Results for crystals that contain aluminium: formation energy and volume per atom

The following table gives the formation energy and volume per atom of 8 crystals that contain aluminium, as calculated in VASP 6.6.1 with PBEsol.

```
crystal         structure  formation energy (eV/atom)  volume per atom (Å³)
Na2ZrAlBO6            R3m                       -2.56                12.768
Sc2AlInN4            Imma                       -1.22                10.920
TiTaAl6            P4/mmm                       -0.37                15.588
AlGaIn2Te2Se2          C2                       -0.24                26.904
Al2NiAgRu            I4mm                       -0.43                13.425
Al4PN3               P3m1                       -1.04                12.477
AlInAs2             F-43m                       -0.29                25.450
AlCuTeS        I2_12_12_1                       -0.50                22.177
```

- In most cases, a larger volume per atom goes together with a higher formation energy.
- Comparing Na2ZrAlBO6 with Sc2AlInN4 shows an exception. The volume per atom of Na2ZrAlBO6 is larger (12.768 Å³ against 10.920 Å³), while its formation energy is lower (-2.56 eV/atom against -1.22 eV/atom).
- At the upper end of the formation energy values is AlGaIn2Te2Se2, with -0.24 eV/atom. At the lower end is Na2ZrAlBO6, with -2.56 eV/atom.